## Crystals that contain germanium: calculated volume per atom, formation energy and density

This screening covered 7 crystals that contain germanium. Their volume per atom, formation energy and density were computed with PBEsol in the unnamed plane-wave code and are collected in the table.

<table>
<tr><th>crystal</th><th>structure</th><th>volume per atom (Å³)</th><th>formation energy (eV/atom)</th><th>density (g/cm³)</th></tr>
<tr><td>Li2GeC</td><td>P6_3/mmc</td><td>12.52</td><td>0.75</td><td>3.27</td></tr>
<tr><td>Si3Ge4Sn2C</td><td>Cm</td><td>20.94</td><td>0.23</td><td>4.95</td></tr>
<tr><td>Si3Ge3Sn2</td><td>Pm</td><td>24.39</td><td>0.11</td><td>4.59</td></tr>
<tr><td>Ge15Pb</td><td>P3m1</td><td>23.80</td><td>0.08</td><td>5.66</td></tr>
<tr><td>GeN2</td><td>Pa-3</td><td>8.57</td><td>0.07</td><td>6.50</td></tr>
<tr><td>Pt4Si5Ge3</td><td>P-43m</td><td>16.68</td><td>-0.43</td><td>9.44</td></tr>
<tr><td>CoPt3Si2Ge2</td><td>Pm</td><td>14.59</td><td>-0.59</td><td>12.03</td></tr>
</table>

Of all the crystals in the table, Li2GeC has the highest formation energy (0.75 eV/atom) and CoPt3Si2Ge2 has the lowest formation energy (-0.59 eV/atom). Crystals with a higher formation energy tend to have a lower density, though not without exceptions. Si3Ge4Sn2C goes against the trend when set beside Si3Ge3Sn2. Its formation energy is higher, 0.23 eV/atom against 0.11 eV/atom, while its density is higher, 4.95 g/cm³ against 4.59 g/cm³. If we split the table into crystals that contain silicon and those that do not, the 4 in the first group have a mean formation energy of -0.17 eV/atom and the rest a mean of 0.30 eV/atom.